Crystals of space group P4mm that contain germanium: volumes per atom

Calculated volumes per atom of 8 crystals of space group P4mm that contain germanium. Method PBE, program unnamed. Mean atomic mass: from the formula, not from the calculations.

| crystal | mean atomic mass (u) | volume per atom (Å³) |
|---|---|---|
| Mg2Ge2N | 41.58 | 22.1 |
| Al3RuGe2 | 54.55 | 16.9 |
| Sc2GeSe | 60.38 | 21.1 |
| PdGe3 | 81.08 | 18.2 |
| Ga2GeTeSe | 83.73 | 24.6 |
| Ge3Sn2 | 91.06 | 25.7 |
| ZrHf2Ge3 | 111.02 | 22.8 |
| TaW6Ge | 169.58 | 16.2 |

Of all entries, Ge3Sn2 has the largest volume per atom and TaW6Ge the smallest volume per atom, with 25.7 Å³ and 16.2 Å³. Here, knowing volume per atom says little about mean atomic mass.